**Computed values of volume per atom and formation energy for crystals of space group P3m1**

VASP calculations at the r2SCAN+rVV10 level were carried out for 13 crystals of space group P3m1, and the resulting volume per atom and formation energy are tabulated below. The column of mean atomic masses is taken from the formulas and does not stem from the calculations.

| crystal | volume per atom (Å³) | formation energy (eV/atom) | mean atomic mass (u) |
|---|---|---|---|
| GePbC2 | 15.23 | 0.990 | 75.96 |
| SiGe8C7 | 13.64 | 0.795 | 43.33 |
| GeSn6C5 | 17.69 | 0.714 | 70.41 |
| Si5Ge2C5 | 12.48 | 0.526 | 28.81 |
| Zr3Ge2Pb3C4 | 20.19 | 0.445 | 90.71 |
| GaBiN2 | 15.82 | 0.181 | 76.68 |
| In3B3P2N4 | 12.81 | 0.021 | 41.24 |
| WSnSe4 | 23.76 | −0.282 | 103.07 |
| GaGe2BiSe5 | 24.29 | −0.306 | 90.98 |
| ScInGe2Te5 | 28.94 | −0.491 | 104.78 |
| HfSnTe2Se2 | 28.95 | −0.751 | 118.39 |
| Ti2TeSe3 | 23.93 | −1.058 | 76.71 |
| HfTiTe2Se2 | 26.61 | −1.156 | 106.58 |

Among the crystals listed, GePbC2 has the highest formation energy, at 0.990 eV/atom, and HfTiTe2Se2 the lowest, at −1.156 eV/atom. Where the volume per atom is larger, the formation energy is, as a rule, lower. This tendency is not followed by GeSn6C5 and In3B3P2N4. Although GeSn6C5 has the larger volume per atom (17.69 Å³ against 12.81 Å³), its formation energy is higher (0.714 eV/atom against 0.021 eV/atom). Averaged over the 4 crystals that contain tellurium, the formation energy is −0.864 eV/atom. For the other crystals the average is 0.343 eV/atom.